Here is a table of 17 crystals of space group R-3m with their formation energy, elastic constant C33, entropy at 298 K and longitudinal speed of sound, all calculated with PET-OMAD-S in UPET.

```
crystal,formation energy (eV/atom),C33 (GPa),entropy at 298 K (J/(K·mol of atoms)),longitudinal speed of sound (km/s)
Ca2AsI,-1.489,45.4,40.4,3.766
Y2ScGaN4,-1.439,345.2,20.5,6.830
Li3In2,-0.333,79.4,32.2,3.686
Ba2PI,-1.477,34.3,48.0,3.056
Ba2SbCl,-1.612,24.7,50.1,2.938
LiSbTe2,-0.441,50.6,44.1,3.202
TaNbC2,-0.664,423.7,22.0,6.540
HfTaC2,-0.912,445.8,20.3,5.985
Sr2PI,-1.506,43.2,42.6,3.582
Ca2PCl,-1.713,57.0,32.6,5.205
InTlS2,-0.552,80.0,40.9,3.541
RbScS2,-1.784,103.4,31.9,5.223
GaAlN2,-0.767,572.3,14.8,8.923
CaSi2,-0.426,124.8,25.1,7.058
ZrTiN2,-1.923,362.8,17.9,8.016
Al2SbP,-0.171,119.9,32.7,5.309
Y2ScAlN4,-1.669,379.9,18.2,7.851
```

At the top end of the entropy at 298 K column sits Ba2SbCl with 50.1 J/(K·mol of atoms). At the bottom end sits GaAlN2 with 14.8 J/(K·mol of atoms). If you compare entropies at 298 K and longitudinal speeds of sound, the crystals with the higher entropies at 298 K mostly have the lower longitudinal speeds of sound. CaSi2 and HfTaC2 are a case where the trend breaks. Although CaSi2 has the higher entropy at 298 K, at 25.1 J/(K·mol of atoms) versus 20.3 J/(K·mol of atoms), its longitudinal speed of sound is higher, at 7.058 km/s versus 5.985 km/s. The mean entropy at 298 K is 17.9 J/(K·mol of atoms) for the 4 crystals that contain nitrogen and 35.6 J/(K·mol of atoms) for all the others.